Below are 9 crystals of space group P3m1. Their Young's modulus and elastic constant C12 come from MACE-MPA-0 calculations carried out in MACE 0.3.16.

\begin{tabular}{lrr}
\hline
crystal & Young's modulus (GPa) & C12 (GPa) \\
\hline
GaB2As2P & 128.6 & 57 \\
AuPd2SnSb & 23.2 & 92 \\
TiMoC & 217.4 & 189 \\
Co11Pd3 & 230.0 & 149 \\
AlInBAs3 & 68.5 & 53 \\
CeYO3 & 96.0 & 122 \\
Zn3TeSeS & 58.9 & 35 \\
NiIr2Ru & 378.8 & 235 \\
Ta2V2CN3 & 353.2 & 180 \\
\hline
\end{tabular}

A higher elastic constant C12 tends to go with a higher Young's modulus in this table. AuPd2SnSb and AlInBAs3 go against this tendency: AuPd2SnSb has the higher elastic constant C12 (92 GPa against 53 GPa), yet its Young's modulus, 23.2 GPa, is lower than that of AlInBAs3, 68.5 GPa.